**Computed density of states near the Fermi level and Fermi velocity for crystals that contain nickel**

Below are calculated values for 13 crystals that contain nickel. The table gives the density of states near the Fermi level and Fermi velocity, computed with PW91 in SIESTA 5.4.2. Before these calculations, the structures had been relaxed with PBE. The mean atomic mass column is not computed. It is fixed by the chemical formula.

| crystal | DOS within 0.2 eV of the Fermi level (states/eV per atom) | mean atomic mass (u) | mean Fermi velocity (×10⁵ m/s) |
|---|---|---|---|
| LiInCdNi (F-43m) | 0.391 | 73.22 | 8.497 |
| MnInNi2 (Heusler) | 0.684 | 71.79 | 4.731 |
| MnGaNiSn (F-43m) | 0.417 | 75.52 | 4.726 |
| MnNi2Sb (Heusler) | 0.578 | 73.52 | 4.223 |
| AlNi (R-3m) | 0.714 | 42.84 | 4.098 |
| Mn2NiAg (P4/mmm) | 0.609 | 69.11 | 3.827 |
| MnNiGeSn (F-43m) | 0.782 | 76.24 | 3.643 |
| VNiPt (Imm2) | 0.837 | 101.57 | 3.488 |
| MnFeNi2 (Pmmm) | 0.774 | 57.04 | 3.436 |
| FeNi (WC type) | 0.838 | 57.27 | 3.401 |
| MnAlNiSn (F-43m) | 0.616 | 64.83 | 3.267 |
| MnCoNi2 (Pmmm) | 0.806 | 57.81 | 2.997 |
| ZnFeNiAu (Pmm2) | 0.872 | 94.22 | 2.765 |

ZnFeNiAu has the highest density of states near the Fermi level in the table, 0.872 states/eV per atom. LiInCdNi has the lowest, 0.391 states/eV per atom. Crystals with a higher density of states near the Fermi level mostly have a lower Fermi velocity. An exception to the trend: MnNiGeSn has a higher density of states near the Fermi level than MnAlNiSn (0.782 states/eV per atom against 0.616 states/eV per atom), but a higher Fermi velocity (3.643 ×10⁵ m/s against 3.267 ×10⁵ m/s). The mean density of states near the Fermi level is 0.828 states/eV per atom for the 3 crystals that contain iron, and 0.643 states/eV per atom for the others.